Calculated values for crystals of three elements: density and volume per atom

Collected below are the density and volume per atom of 8 crystals of three elements, obtained from CHGNet 0.3.0 calculations carried out with the chgnet package.

```
crystal               density (g/cm³)  volume per atom (Å³)
Cs2SnCl6 (Fm-3m)                 3.14                35.074
NaBiS2 (R-3m)                    5.07                24.267
AlGa3P4 (Pmm2)                   3.59                20.823
ScNiP (half-Heusler)             4.87                15.300
CrNiAs (P-62m)                   7.63                13.468
NbSiC2 (P3m1)                    4.90                12.279
ZnGeN2 (Pna2_1)                  5.90                11.680
TaCrO4 (I4_1md)                  7.26                11.317
```

The highest density in the table, 7.63 g/cm³, belongs to CrNiAs, whereas Cs2SnCl6 has the lowest, 3.14 g/cm³. Broadly speaking, density and volume per atom move in opposite directions: the crystals whose density is higher mostly show a smaller volume per atom. A comparison of NaBiS2 with ScNiP runs the other way. With 5.07 g/cm³ against 4.87 g/cm³, the density of NaBiS2 is higher, while its volume per atom, 24.267 Å³ against 15.300 Å³, is larger. Of the two, NaBiS2 has both the larger volume per atom and the higher density. The mean atomic mass resolves this: 74.02 u for NaBiS2, 44.87 u for ScNiP. With density defined as mass over volume per atom, the heavier atoms of NaBiS2 account for the difference.